## Worked example on crystals that contain germanium: volume per atom, density and formation energy

For this exercise, the volume per atom, density and formation energy of 8 crystals that contain germanium were calculated with PBEsol, using VASP, and collected in the table below. The mean atomic mass in the table was not a result of the calculations but followed directly from the formula.

```
crystal     structure  volume per atom (Å³)  density (g/cm³)  formation energy (eV/atom)  mean atomic mass (u)
CaGe2          I4/mmm                 21.32              4.8                      −0.355                    62
LiGaGe         P6_3mc                 16.91              4.9                      −0.294                    50
Zr2HfGeS8        Pmm2                 19.45              4.9                      −0.982                    58
SiGe2Sn    I2_12_12_1                 24.68              4.9                       0.059                    73
ZrTi2GeO8       P-4m2                 10.06              5.3                      −2.742                    32
Ge3SnO8          C2/m                 10.09              6.4                      −1.756                    39
Ge2SnTe3       P4/mmm                 27.68              6.5                      −0.127                   108
PdPt5Ge3         Amm2                 15.09             15.9                      −0.407                   144
```

- In this set, the formation energy ranged from −2.742 eV/atom for ZrTi2GeO8 to 0.059 eV/atom for SiGe2Sn.
- As a rule, though not without exceptions, the crystals with the larger volume per atom were also those with the higher formation energy.
- One exception was CaGe2. Its volume per atom of 21.32 Å³ was larger than the 16.91 Å³ of LiGaGe, but its formation energy of −0.355 eV/atom was lower than the −0.294 eV/atom of LiGaGe.